**Calculated surface energy and ionisation energy of films with (010) faces that contain selenium**

Calculated surface energy and ionisation energy are tabulated for 16 films with (010) faces that contain selenium. Calculations were done with PBEsol in GPAW.

| crystal | crystal structure | film | surface energy (J/m²) | ionisation energy (eV) |
|---|---|---|---|---|
| Hg2SeS(010) | Cm | 4.3 Å | 0.2 | 5.54 |
| Ag2Se(010) | Cmcm | 11.6 Å | 0.2 | 5.13 |
| Pb2TeSe(010) | Pmc2_1 | 7.5 Å | 0.3 | 3.91 |
| Cd4Te2SeS(010) | Cm | 8.8 Å | 0.3 | 5.52 |
| Ge3TeSeS(010) | Cm | 4.0 Å | 0.3 | 4.83 |
| Bi2Se3(010) | Pnma | 4.1 Å | 0.3 | 5.63 |
| Cd2TeSe(010) | Pmn2_1 | 8.9 Å | 0.3 | 5.45 |
| Cd3Te2Se(010) | Imm2 | 6.7 Å | 0.3 | 5.40 |
| BeCd4Te3Se2(010) | Cm | 6.5 Å | 0.3 | 5.48 |
| Rb2CaHfSe4(010) | C2/m | 8.1 Å | 0.3 | 4.54 |
| GeSnTeSe(010) | Cm | 10.4 Å | 0.3 | 4.58 |
| InCuSeS(010) | Cc | 11.9 Å | 0.4 | 5.06 |
| Ga2HgSe2(010) | C2/m | 7.5 Å | 0.5 | 4.62 |
| Zn3SeS2(010) | Imm2 | 17.3 Å | 0.5 | 5.76 |
| PdSeS(010) | Pca2_1 | 11.4 Å | 0.9 | 5.28 |
| OsSe2(010) | Pnnm | 11.9 Å | 1.4 | 4.94 |

Of all entries, Zn3SeS2(010) has the highest ionisation energy (5.76 eV) and Pb2TeSe(010) the lowest (3.91 eV). Knowing the surface energy of a crystal here says little about its ionisation energy.